**Computed formation energy, mean nearest-neighbour distance and minimum direct gap of crystals of four elements**

For 13 crystals of four elements, the formation energy, mean nearest-neighbour distance and minimum direct gap were calculated with vdW-DF-C09, using SIESTA 5.4.2, and are given in the following table. The column of mean atomic masses does not derive from the calculations. It follows from the composition given by the formula.

```
crystal     structure  mean atomic mass (u)  formation energy (eV/atom)  mean nearest-neighbour distance (Å)  minimum direct gap (eV)
Ba2LaTaO6         R-3                 69.05                      -3.524                                2.177                      3.7
Sr2HfSnO6      P4/mmm                 56.84                      -3.151                                2.211                      2.7
Li2TaNbO6         R-3                 38.37                      -2.878                                1.986                      2.9
Mg2HfTiO6       Fm-3m                 37.10                      -2.841                                2.098                      1.2
Ba2SrSn3O9       Cmmm                 57.49                      -2.426                                2.234                      0.6
Na2NbSbO6         R-3                 35.66                      -2.249                                2.057                      2.4
ScGaCu2O4        P2/m                 38.22                      -1.974                                1.895                      1.5
YSc2In2N5        I4mm                 47.85                      -1.419                                2.270                      0.6
NaCNO             R3m                 16.25                      -1.091                                1.520                      4.6
AlGaIn2S6       P-6m2                 51.87                      -0.880                                2.447                      0.2
MgZnCd2Te4         Cm                103.11                      -0.411                                2.738                      1.1
InSbTeSe2         R3m                104.42                      -0.318                                2.874                      0.3
AlIn3As2P2         Cm                 72.90                      -0.258                                2.499                      0.6
```

A higher mean atomic mass goes, as a rule, with a larger mean nearest-neighbour distance. The tendency does not hold for Ba2LaTaO6 and YSc2In2N5. With a mean atomic mass of 69.05 u, Ba2LaTaO6 exceeds YSc2In2N5 (47.85 u), but the mean nearest-neighbour distance of Ba2LaTaO6, 2.177 Å, is smaller than that of YSc2In2N5, 2.270 Å. Likewise, Li2TaNbO6 has a higher mean atomic mass than Mg2HfTiO6, at 38.37 u compared with 37.10 u, but the mean nearest-neighbour distance of Li2TaNbO6 (1.986 Å) is smaller than that of Mg2HfTiO6 (2.098 Å).